Using PBEsol in GPAW, we obtained the mean nearest-neighbour distances of 19 crystals that contain tin. The table shows them. The mean atomic mass follows directly from the composition. It is not computed.

```
crystal	structure	mean nearest-neighbour distance (Å)	mean atomic mass (u)
SnSiO4	Pnc2	1.80	35.13
SrCaTiSnO6	Pmmm	2.12	39.03
HfTi2SnO8	P2	1.95	43.41
Si6GeSn	P-42m	2.40	44.98
CsRbSnF6	P3m1	2.22	50.12
Sn2OF2	P4_2/nmc	2.24	58.28
InSnBrO3	Pmmm	2.11	60.24
TiSn3Se4S4	R3m	2.54	70.68
Sr3Zr3Sn2C2	P-4m2	2.56	79.80
LiInSn	P6_3/mmc	2.99	80.16
Nb3Sn	P6_3/mmc	2.84	99.36
Ge5Sn7	Pmm2	2.65	99.51
Co2Ag5Pd2Sn3	P3m1	2.62	102.18
RhSn	P2_13	2.69	110.81
CdSnPbSe3	P3m1	2.91	112.54
GeSn3Te4	R3m	2.96	117.39
Cu3Au3Sn2	Amm2	2.66	127.37
SnPb3O	Pm-3m	2.70	151.26
Au3Sn	Fm-3m	2.90	177.41
```

Mean atomic mass and mean nearest-neighbour distance mostly rise together. A higher mean atomic mass usually comes with a larger mean nearest-neighbour distance. Compare Cu3Au3Sn2 with LiInSn. The mean atomic mass of Cu3Au3Sn2 is higher, at 127.37 u against 80.16 u. But its mean nearest-neighbour distance is smaller, at 2.66 Å against 2.99 Å. The largest mean nearest-neighbour distance in the table belongs to LiInSn (2.99 Å). The smallest mean nearest-neighbour distance belongs to SnSiO4 (1.80 Å).